Results for crystals of space group P-3m1 that contain oxygen: band gaps

We calculated the band gaps of 10 crystals of space group P-3m1 that contain oxygen with SCAN, using VASP 6.6.1, and collected the results in this table. For the structures, we relied on a prior relaxation with PBEsol. The mean atomic mass is taken from the formula rather than from the calculations.

```
crystal    band gap (eV)  mean atomic mass (u)
Li2NbO2             0.00                 27.76
LaIn2AsO6           1.32                 53.95
Zr2HfO6             3.97                 50.77
LaIn2SbO6           0.97                 58.63
Ti4Al2CO            0.00                 34.18
LaIn2PO6            0.84                 49.55
V4Al2CO             0.00                 35.72
LaIn2BiO6           1.75                 67.35
Mg6SeSO4            0.00                 26.74
Re2MoO9             0.00                 51.03
```

The mean atomic mass and the band gap mostly move together, so a higher mean atomic mass usually means a larger band gap. Compare LaIn2SbO6 with Zr2HfO6. Although the mean atomic mass of LaIn2SbO6 is higher (58.63 u against 50.77 u), its band gap is smaller, at 0.97 eV against 3.97 eV. Here the band gap doesn't follow a steady trend as one element moves down its group: LaIn2PO6 0.84 eV, LaIn2AsO6 1.32 eV, LaIn2SbO6 0.97 eV, LaIn2BiO6 1.75 eV.